Results for sheets that contain selenium: electron affinity, minimum direct gap and ionisation energy

We calculated the electron affinity, minimum direct gap and ionisation energy of 10 sheets that contain selenium with r2SCAN, using VASP, and the results are given below. The geometries used here came from an earlier relaxation with PBE.

```json
[
  {"crystal": "Sn2SeS", "electron affinity (eV)": 3.2, "minimum direct gap (eV)": 1.54, "ionisation energy (eV)": 4.6},
  {"crystal": "Ge2SeS", "electron affinity (eV)": 3.3, "minimum direct gap (eV)": 1.68, "ionisation energy (eV)": 4.8},
  {"crystal": "MoTeSe", "electron affinity (eV)": 3.9, "minimum direct gap (eV)": 1.28, "ionisation energy (eV)": 5.2},
  {"crystal": "Bi2Sb2Te3SeS2", "electron affinity (eV)": 4.7, "minimum direct gap (eV)": 1.05, "ionisation energy (eV)": 5.6},
  {"crystal": "WSeS", "electron affinity (eV)": 3.8, "minimum direct gap (eV)": 1.75, "ionisation energy (eV)": 5.6},
  {"crystal": "HfTiSe3S", "electron affinity (eV)": 5.4, "minimum direct gap (eV)": 0.24, "ionisation energy (eV)": 5.7},
  {"crystal": "MoSeS", "electron affinity (eV)": 4.2, "minimum direct gap (eV)": 1.63, "ionisation energy (eV)": 5.8},
  {"crystal": "Bi2Se3", "electron affinity (eV)": 5.1, "minimum direct gap (eV)": 1.54, "ionisation energy (eV)": 6.3},
  {"crystal": "ZrSeS", "electron affinity (eV)": 5.2, "minimum direct gap (eV)": 1.67, "ionisation energy (eV)": 6.3},
  {"crystal": "Hf2SeS3", "electron affinity (eV)": 5.1, "minimum direct gap (eV)": 1.35, "ionisation energy (eV)": 6.3}
]
```

Crystals with a higher ionisation energy mostly had a larger electron affinity as well. Bi2Se3 and HfTiSe3S went against this. Bi2Se3 had the higher ionisation energy, 6.3 eV against 5.7 eV, but its electron affinity, 5.1 eV, was smaller than the 5.4 eV of HfTiSe3S.